**Crystals with the zinc-blende structure: minimum direct gaps**

Using ABINIT 10.8.3 with G0W0@LDA, we calculated the minimum direct gaps of 10 crystals with the zinc-blende structure. Here are the numbers. We took structures that had already been relaxed with LDA. The mean atomic mass in the table comes straight from the formula, not from the calculations.

\begin{tabular}{lrr}
\hline
crystal & minimum direct gap (eV) & mean atomic mass (u) \\
\hline
AlP & 4.1 & 29.0 \\
InP & 1.4 & 72.9 \\
SiC & 5.7 & 20.0 \\
SnC & 1.6 & 65.4 \\
GaN & 3.3 & 41.9 \\
BP & 4.3 & 20.9 \\
GaP & 2.8 & 50.3 \\
AlAs & 2.7 & 51.0 \\
GaAs & 1.2 & 72.3 \\
AlSb & 2.2 & 74.4 \\
\hline
\end{tabular}

The minimum direct gap is largest for SiC (5.7 eV) and smallest for GaAs (1.2 eV). Crystals with a larger minimum direct gap tend to have a lower mean atomic mass, though not in every case. The trend does not hold for AlSb and GaAs. The minimum direct gap is 2.2 eV for AlSb and 1.2 eV for GaAs, while the mean atomic mass is 74.4 u for AlSb, which is higher than the 72.3 u of GaAs. We can follow one group of the periodic table in the series GaN 3.3 eV, GaP 2.8 eV, GaAs 1.2 eV. With each step down, the minimum direct gap drops.